Calculated minimum direct gap and ionisation energy of films that contain zinc

Below are the minimum direct gap and ionisation energy of 11 films that contain zinc. All values come from calculations with PBE+D3(BJ) in VASP. Structures used here come from an earlier relaxation with PBE.

<table>
<tr><th>crystal</th><th>crystal structure</th><th>film</th><th>minimum direct gap (eV)</th><th>ionisation energy (eV)</th></tr>
<tr><td>ZnHgSeS(11-20)</td><td>P3m1</td><td>8.3 Å</td><td>1.34</td><td>5.85</td></tr>
<tr><td>ZnHgBiBr(11-20)</td><td>P3m1</td><td>7.0 Å</td><td>0.77</td><td>4.72</td></tr>
<tr><td>MgZn2O3(11-20)</td><td>P3m1</td><td>6.5 Å</td><td>1.83</td><td>5.71</td></tr>
<tr><td>ZnHgTeSe(11-20)</td><td>R3m</td><td>8.8 Å</td><td>1.05</td><td>5.29</td></tr>
<tr><td>ZnIn2Se4(101)</td><td>I-42m</td><td>5.2 Å</td><td>1.64</td><td>6.19</td></tr>
<tr><td>CaZn2Sb2(10-11)</td><td>–</td><td>14 Å, Zn at the surface</td><td>0.46</td><td>3.94</td></tr>
<tr><td>Ca2Zn3SnSb4(10-11)</td><td>–</td><td>14 Å, Sn at the surface</td><td>0.40</td><td>3.67</td></tr>
<tr><td>Zn3TeSeS(010)</td><td>Cm</td><td>6.1 Å</td><td>1.99</td><td>5.62</td></tr>
<tr><td>MgZnO2(11-20)</td><td>R-3m</td><td>6.1 Å</td><td>1.02</td><td>4.91</td></tr>
<tr><td>ZnHg2SeS2(11-20)</td><td>P3m1</td><td>10.4 Å</td><td>0.78</td><td>5.56</td></tr>
<tr><td>ZnHgSe2(11-20)</td><td>R3m</td><td>8.5 Å</td><td>1.03</td><td>5.59</td></tr>
</table>

Taken over the whole table, a larger minimum direct gap is mostly found together with a higher ionisation energy. An exception is ZnHgSeS(11-20) against Zn3TeSeS(010): ZnHgSeS(11-20) has the higher ionisation energy of the two (5.85 eV against 5.62 eV), yet its minimum direct gap of 1.34 eV is smaller than that of Zn3TeSeS(010) (1.99 eV). Of all entries, ZnIn2Se4(101) shows the highest ionisation energy and Ca2Zn3SnSb4(10-11) the lowest, with 6.19 eV and 3.67 eV respectively. Although the ionisation energy of Zn3TeSeS(010) (5.62 eV) is close to that of ZnHgSe2(11-20) (5.59 eV), the minimum direct gaps are clearly apart, 1.99 eV and 1.03 eV. On average, the ionisation energy is 5.68 eV for the 6 crystals that contain selenium and 4.59 eV for the rest.